Calculations with PBE in VASP 6.6.1 gave the distance to the site's neighbours and change in volume per atom of the 15 point defects in crystals that contain zinc listed here.

\begin{tabular}{lrrrr}
\hline
crystal & crystal structure & defect & mean distance to neighbours (Å) & change in volume (\%) \\
\hline
ZnCd2TeSeS & Pmm2 & N-doped, cell of 24 atoms & 2.11 & -4.233 \\
Mg2Zn3CdS6 & P3m1 & 5.56\% P & 2.36 & 0.189 \\
ZnS & R3m & 8.33\% Ga & 2.46 & 1.947 \\
ZnAu & CsCl type & In-doped, cell of 32 atoms & 2.87 & 1.775 \\
ZnBe4Cu & F-43m & 12.5\% Pt & 2.57 & 0.667 \\
ZnCd2S3 & P3m1 & In-doped, cell of 36 atoms & 2.68 & 2.207 \\
ZnCdSnO4 & Pmc2\_1 & 12.5\% N & 2.17 & 1.709 \\
MgZn3O4 & Pm-3m & Sb-doped, cell of 32 atoms & 2.29 & 5.533 \\
ZnCdHg2Te4 & Pmm2 & Ga-doped, cell of 32 atoms & 2.73 & -0.386 \\
ZnSiN2 & Pna2\_1 & 25\% Ga & 1.94 & 3.546 \\
ZnBeO2 & Pmn2\_1 & 25\% Ga, −2\% biaxial strain in the (001) plane & 1.95 & 1.419 \\
ZnGaTlO4 & R3m & N-doped, cell of 28 atoms & 1.99 & 0.302 \\
MgZnF4 & Cmmm & Ga-doped, cell of 24 atoms & 2.13 & 2.187 \\
Mg3ZnO4 & Pm-3m & N-doped, cell of 32 atoms & 2.14 & 0.697 \\
MgZn2O3 & P3m1 & Sb-doped, cell of 36 atoms & 2.17 & 3.935 \\
\hline
\end{tabular}

No crystal in the table exceeded In-doped ZnAu in distance to the site's neighbours, which came to 2.87 Å, and none fell below ZnSiN2 with 25% Ga, at 1.94 Å. Between the distance to the site's neighbours and the change in volume per atom, the table revealed no consistent tendency.